For 13 point defects in crystals that contain selenium, the maximum shift of a host atom and defect formation energy were calculated with PBE using VASP, and the results are gathered in the following table.

```
crystal       crystal structure                                                                  defect  max. shift of a host atom (Å)  defect formation energy (eV)
MgZn3Se2S2                 P3m1                                            Mg vacancy, cell of 31 atoms                          0.179                         4.301
SnPb3TeSe2S                Pmmm                                            Se vacancy, cell of 31 atoms                          0.355                         2.095
Pb2SeS                     Pmmm  Se vacancy, +0.75% biaxial strain in the (100) plane, cell of 31 atoms                          0.106                         2.023
Mg4Te3Se                     Cm                                       Cu interstitial, cell of 33 atoms                          0.439                         1.990
ZnCdSeS                    P3m1                                        H interstitial, cell of 37 atoms                          1.407                         1.840
Bi2Sb2Te3Se3                  –             Se vacancy (next to 3 Bi and 3 Sb), sheet, cell of 19 atoms                          0.603                         1.806
TiSn3Se2S6                   Cm                     Sn vacancy (next to 5 S and 1 Se), cell of 23 atoms                          1.064                         1.691
ZrSnSe4                    Imma                                     Se-on-Sn antisite, cell of 24 atoms                          0.153                         1.447
Sc2SeC                      R3m                              Sc vacancy (3-fold site), cell of 27 atoms                          2.374                         0.769
Zn3Te2Se                   P3m1                                     Te-on-Se antisite, cell of 24 atoms                          0.162                         0.387
TeSe5                        P1                                     Se-on-Te antisite, cell of 30 atoms                          0.085                         0.042
Cs2Se5               P2_12_12_1                              Se vacancy (site 4 of 5), cell of 27 atoms                          1.093                        -0.574
ZrHfTi2Se8                   Pm                       Hf-on-Ti antisite (site 2 of 2), cell of 24 atoms                          0.092                        -0.785
```

In this table, the maximum shift of a host atom and the defect formation energy do not appear to be related in any clear way. Of all the crystals listed, the Sc vacancy in Sc2SeC shows the largest maximum shift of a host atom (2.374 Å), while the smallest maximum shift of a host atom belongs to the Se-on-Te antisite in TeSe5 (0.085 Å).